**Exercise: comparing formation energy and net spin moment per atom across crystals that contain yttrium**

For this exercise, 8 crystals that contain yttrium were calculated with PBE in VASP 6.6.1, and the table gives their formation energy and net spin moment per atom. No calculation is needed for the mean atomic mass, which is determined by the formula alone.

```
crystal	structure	formation energy (eV/atom)	mean atomic mass (u)	net moment per atom (μB)
Y2Co3Si5	C2/c	-0.78	50	0.03
YNi2Si	P6_3/mmc	-0.68	59	0.00
YMnB4	Pbam	-0.65	31	0.15
Y5CoSn3	P6_3/mcm	-0.65	96	0.03
Y2Ga8Co	P4/mmm	-0.49	72	0.00
Y4Fe16B3C	P-6m2	-0.20	54	1.25
YV2Fe10	Immm	-0.07	58	1.28
Y4Mn13B4	Cmmm	0.10	53	1.07
```

Averaged over the 3 crystals that contain cobalt, the net spin moment per atom is 0.02 μB, against 0.75 μB for the remaining crystals. Crystals with a higher formation energy mostly have a larger net spin moment per atom as well. A case that runs against it is Y2Ga8Co, whose formation energy of -0.49 eV/atom exceeds the -0.78 eV/atom of Y2Co3Si5, while its net spin moment per atom of 0.00 μB is smaller than the value for Y2Co3Si5, 0.03 μB.